Overview of lattice parameter a, Young's modulus and bulk modulus in crystals with the rock-salt structure

The table below lists the lattice parameter a, Young's modulus and bulk modulus of 9 crystals with the rock-salt structure, all calculated with PBE+D3(BJ) in VASP.

| crystal | a (Å) | Young's modulus (GPa) | bulk modulus (GPa) |
|---|---|---|---|
| ZnO | 4.302 | 181 | 176.00 |
| InN | 4.670 | 258 | 170.75 |
| CdO | 4.742 | 129 | 135.76 |
| CdS | 5.428 | 98 | 81.24 |
| ZnSe | 5.294 | 102 | 80.34 |
| LaAs | 6.121 | 106 | 70.28 |
| CdSe | 5.660 | 81 | 69.27 |
| InSe | 5.841 | 40 | 56.48 |
| MgTe | 5.874 | 87 | 52.42 |

Crystals with a higher bulk modulus tend to have a smaller lattice parameter a, though not in every case. The trend does not hold for LaAs and InSe. LaAs has a higher bulk modulus than InSe (70.28 GPa and 56.48 GPa). Its lattice parameter a of 6.121 Å is still larger than the 5.841 Å of InSe.